Crystals of space group P-4m2 that contain gold: lattice parameter a and density

Values of lattice parameter a and density for 10 crystals of space group P-4m2 that contain gold follow. They were calculated with PBEsol in GPAW. The mean atomic mass column comes from the formula alone.

| crystal | a (Å) | mean atomic mass (u) | density (g/cm³) |
|---|---|---|---|
| InAu2Sn2Sb | 4.7030 | 145 | 9.743 |
| Au2PdSn2Sb | 4.6359 | 143 | 10.467 |
| InAuSb2 | 4.5148 | 139 | 7.359 |
| GaAu2Sn2Sb | 4.6301 | 137 | 9.631 |
| La2AgAuSb4 | 4.3913 | 134 | 8.762 |
| In3AuSb2Te2 | 4.5709 | 130 | 6.460 |
| Y2AgAuSb4 | 4.2960 | 121 | 8.654 |
| InAuSe2 | 4.2539 | 117 | 7.176 |
| In3AuP2Te2 | 4.3095 | 107 | 6.198 |
| Al3Ga3Au2 | 3.9977 | 86 | 8.455 |

Crystals with a higher mean atomic mass mostly have a higher density. The trend does not hold for In3AuSb2Te2 and Al3Ga3Au2. In3AuSb2Te2 has the higher mean atomic mass, 130 u against 86 u, but its density is lower, 6.460 g/cm³ against 8.455 g/cm³. Despite heavier atoms, In3AuSb2Te2 is less dense than Al3Ga3Au2. Each atom of In3AuSb2Te2 takes up 33.42 Å³, each of Al3Ga3Au2 16.79 Å³, and this explains the difference.